## On the Young's modulus and elastic constant C12 of crystals of space group P6_3/mmc

For 9 crystals of space group P6_3/mmc, the Young's modulus and elastic constant C12 were calculated with SevenNet-0 using SevenNet 0.13.0, and the results are given in the following table.

```
crystal	Young's modulus (GPa)	C12 (GPa)
Zn2Al2O5	146	153.5
WMo2N	140	269.6
CrMo2N	79	290.8
V2Mo	75	201.4
Sr3BPO3	73	41.4
Al	62	64.9
CaAgAs	53	71.8
GaInS3	49	70.4
InTlS2	44	31.6
```

The Young's modulus ranged from 44 GPa for InTlS2 to 146 GPa for Zn2Al2O5. The table showed a tendency for the elastic constant C12 to be higher in crystals where the Young's modulus was higher.

This tendency did not hold for Zn2Al2O5 and CrMo2N. Although Zn2Al2O5 had the higher Young's modulus (146 GPa against 79 GPa), its elastic constant C12 of 153.5 GPa was lower than the 290.8 GPa of CrMo2N. A further exception was Sr3BPO3: its Young's modulus of 73 GPa was higher than that of CaAgAs (53 GPa), yet its elastic constant C12 (41.4 GPa) was lower than the 71.8 GPa found for CaAgAs.